## Work function, surface energy and density of states near the Fermi level in a set of films that contain niobium

The table below lists work function, surface energy and density of states near the Fermi level for 13 films that contain niobium, all calculated with PBEsol in GPAW.

| crystal | crystal structure | film | work function (eV) | surface energy (J/m²) | DOS within 0.2 eV of the Fermi level (states/eV per atom) |
|---|---|---|---|---|---|
| NbSiC2(10-10) | P6_3mc | 8.3 Å | 4.77 | 1.72 | 0.3 |
| NbPSe(100) | Immm | 5.1 Å | 4.55 | 1.43 | 0.7 |
| HfNb2CN2(10-10) | P-3m1 | 5.5 Å | 4.22 | 2.72 | 0.5 |
| NbAl(010) | Cmmm | 12.9 Å | 4.19 | 1.92 | 0.6 |
| TaNbN2(11-20) | P-6m2 | 4.4 Å | 4.15 | 2.84 | 0.7 |
| NbVS4(100) | Cmmm | 4.1 Å | 5.42 | 0.89 | 0.9 |
| NbS2(100) | rutile | 15.0 Å | 5.51 | 0.56 | 0.6 |
| TiNbC2(10-10) | R-3m | 4.5 Å | 4.17 | 4.29 | 0.7 |
| TaNbB2(010) | Amm2 | 8.2 Å | 4.18 | 4.37 | 0.6 |
| Ta5Nb(100) | P2/m | 8.5 Å | 3.89 | 2.94 | 1.3 |
| NbW3(010) | Cmmm | 9.0 Å | 4.77 | 3.30 | 0.8 |
| Nb2CoCuSn2(11-20) | P3m1 | 4.3 Å | 4.40 | 1.46 | 1.0 |
| Nb2AsP(100) | Imm2 | 5.0 Å | 4.62 | 2.70 | 0.8 |

In general, a larger work function goes with a lower surface energy in this table. Not every crystal follows the trend. For NbW3(010) the work function is 4.77 eV, larger than the 4.19 eV of NbAl(010), and still its surface energy (3.30 J/m²) is higher than that of NbAl(010) (1.92 J/m²). The highest surface energy in the table belongs to TaNbB2(010) at 4.37 J/m², and the lowest to NbS2(100) at 0.56 J/m². Mean surface energy: 3.38 J/m² for the 3 crystals that contain tantalum, 2.10 J/m² for all the others. Between HfNb2CN2(10-10) and TiNbC2(10-10) there is little difference in work function (4.22 eV vs. 4.17 eV), but a clear one in surface energy (2.72 J/m² vs. 4.29 J/m²).